**Calculated mean nearest-neighbour distance, minimum optical phonon frequency, density and maximum zone-centre phonon frequency without LO shift of crystals that contain zinc**

The following data cover 10 crystals that contain zinc. Their mean nearest-neighbour distance, minimum optical phonon frequency, density and maximum zone-centre phonon frequency without LO shift were calculated with MACE-MPA-0, using MACE 0.3.16.

```
crystal	structure	mean nearest-neighbour distance (Å)	min. optical phonon at Γ (cm⁻¹)	density (g/cm³)	max. phonon at Γ, no LO shift (cm⁻¹)
Er2ZnSi	P4/mmm	3.0268	57.38	8.316	198.7
LaZnPd2	P6_3/mmc	2.7815	48.90	8.297	164.7
Zn3Ge2	P4/mbm	2.6408	-45.78	6.325	184.4
MgZn2Se3	Imm2	2.5084	61.81	4.364	269.7
Zn2BeHgS4	P3m1	2.2912	36.94	4.809	574.4
Zn6GeO7	C2/m	2.1358	-162.69	6.413	469.9
Zn3TeO2	Imm2	2.1301	74.49	6.010	376.3
Ca2ZnMoO6	I4/m	2.0490	-144.30	4.606	785.6
Zn3SnO4	Cm	2.0294	44.30	5.688	485.5
Sc2ZnGeO6	P4/mmm	1.9895	-291.85	4.984	807.5
```

There is a general tendency for a larger mean nearest-neighbour distance to be accompanied by a lower maximum zone-centre phonon frequency without LO shift. One departure from the tendency involves Zn2BeHgS4 and Zn3TeO2. Although Zn2BeHgS4 has the larger mean nearest-neighbour distance of the two, at 2.2912 Å against 2.1301 Å, its maximum zone-centre phonon frequency without LO shift of 574.4 cm⁻¹ is higher than the 376.3 cm⁻¹ of Zn3TeO2. The mean nearest-neighbour distance of Ca2ZnMoO6, 2.0490 Å, is close to that of Zn3SnO4, 2.0294 Å. Their maximum zone-centre phonon frequencies without LO shift, however, are 785.6 cm⁻¹ and 485.5 cm⁻¹.

Imaginary phonon frequencies are recorded in the table as negative numbers. Any such value means that the structure is not stable in this form.